# Calculated mean nearest-neighbour distance and work function for films that contain carbon

Below you will find 7 films that contain carbon. Their mean nearest-neighbour distance and work function were calculated with r2SCAN+D3(BJ), and the unnamed code was the program used.

```
crystal        crystal structure   film  mean nearest-neighbour distance (Å)  work function (eV)
CdCN2(10-10)                R-3m  5.1 Å                                 1.45                4.80
SiC(100)                    C2/m  5.0 Å                                 1.68                4.49
Mg3RuC4(100)                Immm  6.8 Å                                 1.79                3.46
TiV2C2(11-20)               R-3m  7.3 Å                                 1.96                3.58
TaNbC2(110)               P4/mmm  6.7 Å                                 2.16                3.45
TaC(110)               rock salt  4.7 Å                                 2.17                4.14
HfTaNbC3(010)               Imm2  6.7 Å                                 2.18                3.25
```

Next, compare mean nearest-neighbour distance and work function. In this table, a larger mean nearest-neighbour distance usually goes along with a smaller work function. Looking closely, TaC(110) and Mg3RuC4(100) do not fit the pattern. The mean nearest-neighbour distance is 2.17 Å for TaC(110) and 1.79 Å for Mg3RuC4(100), while the work function is 4.14 eV for TaC(110) and 3.46 eV for Mg3RuC4(100), so the work function of TaC(110) is larger. Looking down the column, HfTaNbC3(010) has the largest mean nearest-neighbour distance in the table (2.18 Å), while CdCN2(10-10) has the smallest (1.45 Å).